## Point defects in crystals that contain lithium: maximum gap near the Fermi level and maximum atomic spin moment

The table below lists maximum gap near the Fermi level and maximum atomic spin moment for 7 point defects in crystals that contain lithium, calculated with PW91 in SIESTA 5.4.2. Structural relaxation was done beforehand with PBE.

| crystal | crystal structure | defect | max. gap near the Fermi level (eV) | max. spin moment of an atom (μB) |
|---|---|---|---|---|
| LiNbO3 | R3c | Li vacancy, cell of 39 atoms | 3.2 | 0.11 |
| Li2AlGaO4 | C222_1 | Sn-doped, cell of 32 atoms | 2.6 | 0.26 |
| KNaLi2Se2 | P4mm | Sb-doped, cell of 24 atoms | 1.1 | 0.59 |
| Li2TaNbO6 | R3 | Li-on-Nb antisite, cell of 40 atoms | 2.5 | 0.85 |
| Li2HfWO6 | R3 | V-doped, cell of 40 atoms | 2.2 | 0.86 |
| LiH | rock salt | Co-doped, cell of 54 atoms | 1.1 | 1.46 |
| Li2MgMn3O8 | R-3m | Fe-doped, cell of 28 atoms | 0.4 | 2.81 |

- Crystals with a larger maximum gap near the Fermi level tend to have a smaller maximum atomic spin moment, though not in every case.
- V-doped Li2HfWO6 and Sb-doped KNaLi2Se2 go against this tendency. V-doped Li2HfWO6 has the larger maximum gap near the Fermi level (2.2 eV against 1.1 eV), yet its maximum atomic spin moment is larger (0.86 μB against 0.59 μB).
- The largest maximum gap near the Fermi level in the table belongs to the Li vacancy in LiNbO3 (3.2 eV), the smallest to Fe-doped Li2MgMn3O8 (0.4 eV).